Using Quantum ESPRESSO with PBEsol, the electron affinity, mean nearest-neighbour distance, surface energy and band gap were calculated for 14 films with (11-20) faces, and the table below presents them side by side.

```
crystal           crystal structure    film  electron affinity (eV)  mean nearest-neighbour distance (Å)  surface energy (J/m²)  band gap (eV)
MgTiBi2O6(11-20)                R-3   8.5 Å                   3.943                                2.000                  0.972           1.65
GaInN2(11-20)                   R3m  10.1 Å                   4.661                                1.960                  1.419           0.69
KCaCO3F(11-20)                P-6m2   7.6 Å                   1.779                                1.764                  0.472           3.98
SrAs2O6(11-20)                P-31m   4.9 Å                   3.393                                1.823                  0.730           3.20
MgSiN2(11-20)                   R3m   4.6 Å                   3.777                                1.761                  1.428           1.30
MgZn2O3(11-20)                 P3m1   9.7 Å                   4.061                                1.924                  1.157           1.62
ScGaN2(11-20)                  P3m1   8.4 Å                   2.539                                1.943                  1.459           1.86
YAlO3(11-20)                   P3m1   6.6 Å                   1.574                                1.875                  0.344           3.63
AlP(11-20)                 wurtzite   9.6 Å                   4.010                                2.335                  0.906           1.80
Li4NCl(11-20)                  R-3m   3.6 Å                   1.902                                1.953                  0.443           0.89
Cd2AsBr(11-20)                 P3m1   4.2 Å                   4.169                                2.644                  0.270           1.11
B2PN(11-20)                    P3m1   8.6 Å                   3.975                                1.627                  0.068           0.75
Y2ScAlO6(11-20)                 R-3   5.5 Å                   2.380                                1.941                  1.139           3.72
BaTaSbO6(11-20)                P312   5.4 Å                   3.815                                1.976                  0.850           2.58
```

As a tendency, the crystals whose band gap is larger show a smaller electron affinity, even if a few do not fit. AlP(11-20) and Li4NCl(11-20) run against this tendency. AlP(11-20) has the larger band gap (1.80 eV against 0.89 eV), while its electron affinity of 4.010 eV is larger than the 1.902 eV of Li4NCl(11-20).